## Computed values for crystals of the NiAs type: lattice parameter c and formation energy

For 10 crystals of the NiAs type, the lattice parameter c and formation energy were calculated with WC, using GPAW 26.7.0, and are collected in the table below.

| crystal | c (Å) | formation energy (eV/atom) |
|---|---|---|
| LiCl | 6.4756 | -1.78 |
| VN | 5.2788 | -1.20 |
| PdTe | 5.6283 | -0.38 |
| PdSe | 5.6608 | -0.29 |
| AuSn | 5.5934 | -0.22 |
| AuPb | 5.6370 | -0.10 |
| AuBi | 5.5769 | -0.08 |
| AuSi | 5.4969 | 0.10 |
| BP | 5.0863 | 0.70 |
| GeC | 5.2244 | 1.28 |

Crystals with a larger lattice parameter c tend to have a lower formation energy, though not without exception. The trend does not hold for AuPb and VN. Although AuPb has the larger lattice parameter c, 5.6370 Å compared with 5.2788 Å, its formation energy of -0.10 eV/atom is higher than that of VN, -1.20 eV/atom. No crystal in the table has a lattice parameter c above that of LiCl, which is 6.4756 Å, and none has one below that of BP, which is 5.0863 Å. VN and GeC almost share a lattice parameter c (5.2788 Å, 5.2244 Å), while their formation energy values, -1.20 eV/atom and 1.28 eV/atom, lie clearly apart.